**Calculated distance to the site's neighbours and change in volume per atom: point defects in crystals that contain lithium**

This table gives calculated values of the distance to the site's neighbours and change in volume per atom for 6 point defects in crystals that contain lithium. All values come from SCAN calculations run in GPAW.

```
crystal,crystal structure,defect,mean distance to neighbours (Å),change in volume (%)
Ba2LiOsO6,Fm-3m,16.7% S,2.3164,14.7
Li2CdPd,Heusler,25% In,2.6977,0.3
Li2S,antifluorite,"Cd-doped, cell of 48 atoms",2.7146,2.8
Li2Si,R-3m,"Zn-doped, cell of 24 atoms",2.8334,-2.3
LiI,rock salt,"Br-doped, cell of 32 atoms",2.8694,-1.4
NaLiSc2Te4,P4/mmm,25% Br,2.9455,-3.0
```

The largest distance to the site's neighbours in the table belongs to NaLiSc2Te4 with 25% Br and the smallest distance to the site's neighbours to Ba2LiOsO6 with 16.7% S. As a tendency, a crystal with a larger distance to the site's neighbours has a smaller change in volume per atom. Cd-doped Li2S and Li2CdPd with 25% In go against this tendency. The distance to the site's neighbours is 2.7146 Å for Cd-doped Li2S and 2.6977 Å for Li2CdPd with 25% In, so it is larger for Cd-doped Li2S, but the change in volume per atom of Cd-doped Li2S is larger: 2.8 % compared with 0.3 %.